The formation energy and density of crystals of space group Pm that contain selenium

Using UPET 0.3.1 at the PET-OMAD-S level, we have calculated the formation energy and density of 13 crystals of space group Pm that contain selenium, and the table below sets them side by side. The mean atomic mass in the table is not a result of the calculations but follows directly from the formula.

```
crystal       formation energy (eV/atom)  density (g/cm³)  mean atomic mass (u)
Mg2Zn2TeSe3                       −0.854              4.4                    68
Mg2Zn2Te3Se                       −0.636              4.6                    80
MgZn2CdSe4                        −0.759              4.9                    73
Li2YSbTeSe3                       −1.087              5.2                    74
Li2YSbTe3Se                       −0.956              5.4                    86
In3AgSbAsSe2                      −0.230              5.7                   101
Sn4TeSeS2                         −0.404              5.9                    93
Ag6AsPSe8                         −0.049              6.0                    87
Sn2Pb2TeSeS2                      −0.425              6.8                   115
MgSnPb4Se2S4                      −0.645              7.0                   105
Ga2Tl2Te2SeS                      −0.432              7.0                   114
Zn2Hg4Te3Se3                      −0.262              7.3                   129
Bi4Te3Se3                         −0.262              7.8                   146
```

The density ranges from 4.4 g/cm³ for Mg2Zn2TeSe3 up to 7.8 g/cm³ for Bi4Te3Se3. We can see a general tendency here: where the mean atomic mass is higher, the density is mostly higher as well.

In3AgSbAsSe2 is one case that doesn't fit. Its mean atomic mass of 101 u is higher than the 87 u of Ag6AsPSe8. Its density of 5.7 g/cm³ is lower than the 6.0 g/cm³ of Ag6AsPSe8. Although the atoms of In3AgSbAsSe2 are heavier, it is the less dense of the two, because they take up more room: 29.3 Å³ per atom against 23.8 Å³ for Ag6AsPSe8. Since density is the mean atomic mass divided by the volume per atom, this larger volume accounts for the result. If we separate out the 4 crystals that contain magnesium, their mean density comes to 5.2 g/cm³, compared with 6.3 g/cm³ for the others.